Using revTPSS as implemented in VASP 6.6.1, we computed the densities of states near the Fermi level of 11 crystals that contain silver. The table below summarizes these values. The crystal structures used here had been relaxed beforehand with a different method, LDA. The column for mean atomic mass is derived from each formula and does not depend on the calculations.

| crystal | structure | DOS within 0.2 eV of the Fermi level (states/eV per atom) | mean atomic mass (u) |
|---|---|---|---|
| In2AgSn | Cmmm | 0.46 | 114.05 |
| LiIn2AgPt4 | P4/mmm | 0.26 | 140.60 |
| GaAgSO | R3m | 0.11 | 56.41 |
| Al4Ni2CuAg | P4/mmm | 0.22 | 49.59 |
| ZnIn2AgPt4 | P4/mmm | 0.23 | 147.90 |
| GaAgSeO | R3m | 0.22 | 68.14 |
| LiAg2 | P2/m | 0.25 | 74.23 |
| In2AgAuPt4 | P4/mmm | 0.19 | 164.35 |
| Al4CoNi2Ag | P4/mmm | 0.51 | 49.01 |
| Al4Ni2AgIr | P4/mmm | 0.42 | 65.68 |
| GaAgTeO | R3m | 0.31 | 80.30 |

Within this table, the density of states near the Fermi level and the mean atomic mass show no clear relation to each other.

Whether all of these crystals can be made is not something these calculations reveal, and some of them have so far existed only on paper.